**Work function, mean nearest-neighbour distance and surface energy of films with (010) faces that contain tin**

This table collects calculated work function, mean nearest-neighbour distance and surface energy for 12 films with (010) faces that contain tin, obtained with PBE in the unnamed plane-wave code.

```
crystal,crystal structure,film,work function (eV),mean nearest-neighbour distance (Å),surface energy (J/m²)
SiGe2Sn3C6(010),Cm,5.1 Å,4.81,1.89,1.583
Si6Ge2SnC3(010),Cm,10.8 Å,4.77,2.03,1.206
Si3Ge4SnPbC(010),Cm,5.8 Å,4.48,2.30,0.567
Si3Ge4Sn2C(010),Cm,5.8 Å,4.44,2.28,0.661
SnPbTe2(010),C2/m,6.9 Å,4.35,3.14,0.400
CuAuSn2(010),Imm2,5.3 Å,4.34,2.68,0.856
Cu3AuSn4(010),C2/m,6.4 Å,4.33,2.64,0.763
NiAuSn8(010),C222,5.8 Å,4.18,2.72,0.237
AuPdSn8(010),C222,5.9 Å,4.11,2.80,0.248
VSn2(010),Fddd,7.1 Å,4.11,2.69,1.039
InSn(010),Cmme,9.3 Å,3.92,3.25,0.355
Na6ZnSn2(010),C2/m,8.2 Å,3.14,2.95,0.386
```

As a tendency, the mean nearest-neighbour distance and the work function move in opposite directions. The tendency does not hold for SnPbTe2(010) and VSn2(010). Although SnPbTe2(010) has a larger mean nearest-neighbour distance, 3.14 Å against 2.69 Å, its work function of 4.35 eV is larger than the 4.11 eV of VSn2(010). InSn(010) has the largest mean nearest-neighbour distance in the set, 3.25 Å, while SiGe2Sn3C6(010) has the smallest mean nearest-neighbour distance, 1.89 Å.